We calculated the density of states near the Fermi level and Fermi velocity of 13 crystals of two elements. The method was PW91, and the program was Quantum ESPRESSO 7.5. The results fill the table below. A separate method, PBE, was used earlier to relax the crystal structures. The mean atomic mass is simply worked out from the chemical formula, not from the calculations.

```
crystal,DOS within 0.2 eV of the Fermi level (states/eV per atom),mean Fermi velocity (×10⁵ m/s),mean atomic mass (u)
SiSn (P-3m1),0.3,4.387,73.4
NbN (wurtzite),0.3,3.229,53.5
HfN (rock salt),0.3,10.643,96.2
Al3Ag (C2/m),0.4,11.165,47.2
SiGe (NiAs type),0.4,11.138,50.4
NbC (P6_3/mmc),0.5,5.772,52.5
PdBi (NiAs type),0.5,8.427,157.7
InSi (rock salt),0.5,12.019,71.5
InSi (CsCl type),0.5,12.957,71.5
InSi (wurtzite),0.5,7.277,71.5
MoN (WC type),0.6,6.127,55.0
InSi (zinc blende),0.7,6.630,71.5
ReMo (CsCl type),1.0,6.074,141.1
```

There is no obvious pattern between the mean atomic mass and the Fermi velocity in these data. InSi (CsCl type) has the highest Fermi velocity in the table, at 12.957 ×10⁵ m/s. NbN has the lowest, at 3.229 ×10⁵ m/s.